# Band gaps of crystals that contain titanium

This table gives band gaps for 15 crystals that contain titanium. The values are not measured. They were calculated with HSE06, using VASP. All structures had first been relaxed with LDA. The properties were then calculated with another method. The column with the mean atomic mass was not calculated. It is obtained from the formula of each crystal.

<table>
<tr><th>crystal</th><th>band gap (eV)</th><th>mean atomic mass (u)</th></tr>
<tr><td>TiOF2 (P4/mmm)</td><td>3.82</td><td>25</td></tr>
<tr><td>LiLaTi2O6 (Pmm2)</td><td>3.58</td><td>34</td></tr>
<tr><td>SrTiO3 (P4mm)</td><td>3.34</td><td>37</td></tr>
<tr><td>Ba2ZrTiO6 (Amm2)</td><td>4.25</td><td>51</td></tr>
<tr><td>HfTi2Pb3O9 (Cmmm)</td><td>3.25</td><td>69</td></tr>
<tr><td>ZrTi3O8 (P2/m)</td><td>3.60</td><td>30</td></tr>
<tr><td>NaTi2BiO6 (P4mm)</td><td>3.75</td><td>42</td></tr>
<tr><td>HfTi3O8 (P2/m)</td><td>3.63</td><td>38</td></tr>
<tr><td>Sr2HfTiO6 (Amm2)</td><td>4.07</td><td>50</td></tr>
<tr><td>TiClF (P6_3/mmc)</td><td>0.00</td><td>34</td></tr>
<tr><td>HfTiO4 (I4_1/a)</td><td>4.91</td><td>48</td></tr>
<tr><td>TiO2 (Fd-3m)</td><td>4.96</td><td>27</td></tr>
<tr><td>ZrTiO4 (Pc)</td><td>4.59</td><td>34</td></tr>
<tr><td>TiSnO4 (Cmmm)</td><td>3.51</td><td>38</td></tr>
<tr><td>TiSiO4 (Cmmm)</td><td>2.73</td><td>23</td></tr>
</table>

Among these crystals, the band gap ranges from 0.00 eV for TiClF to 4.96 eV for TiO2. The mean atomic mass does not follow the band gap in any clear way for these crystals. Although HfTiO4 and TiO2 are almost equal in band gap (4.91 eV, 4.96 eV), they differ clearly in mean atomic mass (48 u, 27 u).

This type of calculation does not establish that all of these crystals can be made, and some of them have never existed outside calculations.